Computed values of Debye temperature and maximum zone-centre phonon frequency without LO shift, crystals that contain lead

We ran PBE calculations in Quantum ESPRESSO for 14 crystals that contain lead. The table gives the resulting Debye temperature and maximum zone-centre phonon frequency without LO shift for each of them.

| crystal | structure | elastic Debye temperature (K) | max. phonon at Γ, no LO shift (cm⁻¹) |
|---|---|---|---|
| PbCl2 | fluorite | 158.4 | 166.54 |
| PbSbAsO6 | P312 | 367.3 | 646.51 |
| ZrTiPb2O6 | Amm2 | 247.5 | 779.57 |
| Au2Pb | cubic Laves | 143.5 | 167.97 |
| Li2PbAsN | P4/mmm | 281.5 | 493.90 |
| Ti2SnPbO6 | P4mm | 335.8 | 774.76 |
| CaTi2PbO6 | Pmm2 | 376.8 | 761.96 |
| Pb4SeS3 | Pm-3m | 214.1 | 103.12 |
| PbF2 | fluorite | 221.9 | 238.74 |
| SrTi2PbO6 | P4mm | 373.8 | 747.09 |
| CaPbO2 | Pmma | 225.4 | 306.33 |
| LaPb3 | Cu3Au type | 151.7 | 110.74 |
| SrPbO3 | cubic perovskite | 372.2 | 580.02 |
| ZrTiPb2O6 | P4/mmm | 451.1 | 707.98 |

The highest Debye temperature in the table belongs to ZrTiPb2O6 (P4/mmm), with 451.1 K, and the lowest to Au2Pb, with 143.5 K. In most cases, the crystal with the higher maximum zone-centre phonon frequency without LO shift also has the higher Debye temperature. An exception: ZrTiPb2O6 (Amm2) has a maximum zone-centre phonon frequency without LO shift of 779.57 cm⁻¹ and SrPbO3 one of 580.02 cm⁻¹, so the maximum zone-centre phonon frequency without LO shift of ZrTiPb2O6 (Amm2) is higher. Even so, the Debye temperature of ZrTiPb2O6 (Amm2) (247.5 K) is lower than that of SrPbO3 (372.2 K). Averaged over the 8 crystals that contain oxygen, the Debye temperature is 343.7 K. For the remaining crystals the mean is 195.2 K.